Calculated band gaps of crystals of space group C2/m

We calculated the band gaps for 9 crystals of space group C2/m with LDA in VASP. The results are given in the table. The structures used here had first been relaxed with a different method, rVV10. The mean atomic mass needed no calculation of the kind described above, since it followed from the formula alone.

| crystal | band gap (eV) | mean atomic mass (u) |
|---|---|---|
| NbPtSe2S2 | 0.000 | 85.01 |
| VPtSe2S2 | 0.000 | 78.01 |
| AlB3Sb4 | 0.000 | 68.31 |
| B2AsN | 0.000 | 27.64 |
| CrPS4 | 0.381 | 35.20 |
| SiP | 0.808 | 29.53 |
| Ta2O5 | 2.085 | 63.13 |
| AlB3N4 | 2.611 | 14.43 |
| AlBN2 | 2.818 | 16.45 |

- The table showed a tendency for the mean atomic mass to be lower in crystals whose band gap was larger.
- One exception was Ta2O5. Its band gap of 2.085 eV was larger than the 0.000 eV of B2AsN, but its mean atomic mass of 63.13 u was higher than the 27.64 u of B2AsN.
- Averaged over the 3 crystals that contain aluminium, the band gap was 1.810 eV. The remaining crystals averaged 0.546 eV.